The table that follows gives calculated values of work function and net spin moment per atom for 6 films with (101) faces that contain platinum. All calculations were run in VASP with PBE.

```json
[
  {"crystal": "Pd3Pt5Rh2(101)", "crystal structure": "–", "film": "11 Å, Rh at the surface", "work function (eV)": 5.43, "net moment per atom (μB)": 0.37},
  {"crystal": "Ni2Pd3Pt5(101)", "crystal structure": "–", "film": "11 Å, Ni at the surface", "work function (eV)": 5.31, "net moment per atom (μB)": 0.43},
  {"crystal": "NiPt(101)", "crystal structure": "P4/mmm", "film": "17.4 Å", "work function (eV)": 5.29, "net moment per atom (μB)": 0.55},
  {"crystal": "Co2Pt3Rh(101)", "crystal structure": "P4/mmm", "film": "10.6 Å", "work function (eV)": 4.90, "net moment per atom (μB)": 0.92},
  {"crystal": "FeNi2Pt(101)", "crystal structure": "–", "film": "8 Å, Pt at the surface", "work function (eV)": 5.24, "net moment per atom (μB)": 1.08},
  {"crystal": "CoPt(101)", "crystal structure": "P4/mmm", "film": "10.9 Å", "work function (eV)": 5.16, "net moment per atom (μB)": 1.15}
]
```

A larger work function generally goes along with a smaller net spin moment per atom in this table. A comparison of FeNi2Pt(101) with Co2Pt3Rh(101) runs the other way. With 5.24 eV against 4.90 eV, the work function of FeNi2Pt(101) is larger, while its net spin moment per atom, 1.08 μB against 0.92 μB, is larger. Within this set, Pd3Pt5Rh2(101) shows the largest work function and Co2Pt3Rh(101) the smallest.